Calculated band gaps of crystals that contain gallium

Using r2SCAN calculations run in VASP, the band gaps were determined for 8 crystals that contain gallium. The results are shown below. The crystal structures were not relaxed with the method used for the properties but, in a preceding step, with PBEsol. Unlike the other columns, the mean atomic mass does not come from the calculations. It is fixed by the formula of each crystal.

```json
[
  {"crystal": "CeGa2Ir2", "structure": "I4/mmm", "mean atomic mass (u)": 132.80, "band gap (eV)": 0.00},
  {"crystal": "ScNbGa2Sb2", "structure": "Amm2", "mean atomic mass (u)": 86.80, "band gap (eV)": 0.00},
  {"crystal": "GaBSb2", "structure": "R3m", "mean atomic mass (u)": 81.01, "band gap (eV)": 0.00},
  {"crystal": "Mn2GaInNi4", "structure": "R-3m", "mean atomic mass (u)": 66.15, "band gap (eV)": 0.00},
  {"crystal": "Al3GaSe6", "structure": "R-3", "mean atomic mass (u)": 62.45, "band gap (eV)": 0.55},
  {"crystal": "YAlGa2N4", "structure": "R-3m", "mean atomic mass (u)": 38.92, "band gap (eV)": 1.47},
  {"crystal": "AlGaO3", "structure": "I4/mcm", "mean atomic mass (u)": 28.94, "band gap (eV)": 0.98},
  {"crystal": "ScAl2GaN4", "structure": "R3m", "mean atomic mass (u)": 28.08, "band gap (eV)": 1.80}
]
```

Sorting the crystals by mean atomic mass reveals a general tendency for the band gap to be smaller where the mean atomic mass is higher. The trend does not hold for every pair. For YAlGa2N4 the mean atomic mass is 38.92 u, higher than the 28.94 u of AlGaO3, but the band gap of YAlGa2N4 is 1.47 eV, which is larger than the 0.98 eV found for AlGaO3.